## Lattice parameter a, formation energy and density of crystals of space group P-4m2

The table gives lattice parameter a, formation energy and density for 7 crystals of space group P-4m2, calculated with PBEsol+D3(BJ) in VASP.

```
crystal,a (Å),formation energy (eV/atom),density (g/cm³)
In3AuP2Te2,4.27,-0.084,6.367
InCuSe2,4.06,-0.334,5.973
In3AgP2Te2,4.26,-0.110,5.688
CuInS2,3.87,-0.554,4.989
GaBP2,3.44,-0.196,3.917
ZnBeS2,3.56,-0.990,3.558
AlBP2,3.44,-0.220,2.698
```

A larger lattice parameter a tends to go with a higher density, though not without exceptions. In3AgP2Te2 and InCuSe2 go against this tendency. The lattice parameter a of In3AgP2Te2 is 4.26 Å and that of InCuSe2 is 4.06 Å, but the density of In3AgP2Te2, 5.688 g/cm³, is lower than that of InCuSe2, 5.973 g/cm³. In3AuP2Te2 has the highest density in the table, 6.367 g/cm³. The lowest belongs to AlBP2, with 2.698 g/cm³.